The table below gives the electron affinity, ionisation energy and minimum direct gap of 10 films with (11-20) faces. All values were calculated with PBE in GPAW. The calculations used structures that had first been relaxed with PBEsol.

| crystal | crystal structure | film | electron affinity (eV) | ionisation energy (eV) | minimum direct gap (eV) |
|---|---|---|---|---|---|
| Zn2TeS(11-20) | P3m1 | 8.1 Å | 3.369 | 5.463 | 2.1 |
| Ga2AsN(11-20) | P3m1 | 7.1 Å | 4.224 | 4.872 | 0.7 |
| ScAgS2(11-20) | R3m | 3.7 Å | 3.881 | 5.815 | 2.1 |
| In3SbP2(11-20) | P3m1 | 8.6 Å | 3.883 | 4.917 | 1.0 |
| Al2SbP(11-20) | R3m | 10.3 Å | 4.403 | 4.808 | 0.8 |
| GeTe(11-20) | R3m | 8.3 Å | 3.826 | 4.486 | 0.8 |
| MgZnS2(11-20) | R3m | 7.8 Å | 3.341 | 6.242 | 2.9 |
| GaInAsP(11-20) | R3m | 8.1 Å | 3.882 | 5.114 | 1.3 |
| Ag2IBr(11-20) | R3m | 6.7 Å | 3.758 | 5.711 | 2.0 |
| CaPbS2(11-20) | R-3m | 6.1 Å | 3.484 | 3.803 | 0.3 |

No crystal in the table exceeds the minimum direct gap of MgZnS2(11-20), which is 2.9 eV, and none falls below that of CaPbS2(11-20), which is 0.3 eV. There is a tendency for the ionisation energy to be higher when the minimum direct gap is larger. Compare GeTe(11-20) with Ga2AsN(11-20). The minimum direct gap of GeTe(11-20) is larger (0.8 eV against 0.7 eV), while its ionisation energy is lower (4.486 eV against 4.872 eV), contrary to the tendency. The mean minimum direct gap is 1.9 eV for the 4 crystals that contain sulfur and 1.1 eV for all others.